Table of density of states near the Fermi level and work function: films with (11-20) faces

The table lists the density of states near the Fermi level and work function of 12 films with (11-20) faces, calculated with revPBE in VASP 6.6.1. Structures: relaxed with PBEsol before these calculations.

```
crystal,crystal structure,film,DOS within 0.2 eV of the Fermi level (states/eV per atom),work function (eV)
YAl2Ge2(11-20),P-3m1,8.5 Å,0.589,3.87
SrZnGaPt(11-20),R3m,10.9 Å,0.547,3.43
NbN(11-20),WC type,10.3 Å,0.450,3.91
AlCoRh(11-20),P3m1,4.0 Å,1.044,4.10
PdPtTe2(11-20),R3m,8.0 Å,0.680,4.67
VGaC2(11-20),P3m1,8.4 Å,0.369,3.95
PtTe2(11-20),CdI2 type,10.1 Å,0.466,4.68
TaN(11-20),WC type,7.3 Å,0.525,4.32
FeCo2(11-20),P-3m1,6.2 Å,1.081,4.16
Ge2As3P5(11-20),–,"9 Å, Ge at the surface",0.543,4.65
Si2As3P5(11-20),–,"9 Å, Si at the surface",0.523,4.89
Si2GeC(11-20),R3m,7.0 Å,0.212,4.58
```

- At the extremes of density of states near the Fermi level stand FeCo2(11-20) with 1.081 states/eV per atom and Si2GeC(11-20) with 0.212 states/eV per atom.
- In this table, density of states near the Fermi level and work function show no clear relation.
- SrZnGaPt(11-20) and Ge2As3P5(11-20) have nearly the same density of states near the Fermi level (0.547 states/eV per atom, 0.543 states/eV per atom) but clearly different work functions (3.43 eV, 4.65 eV).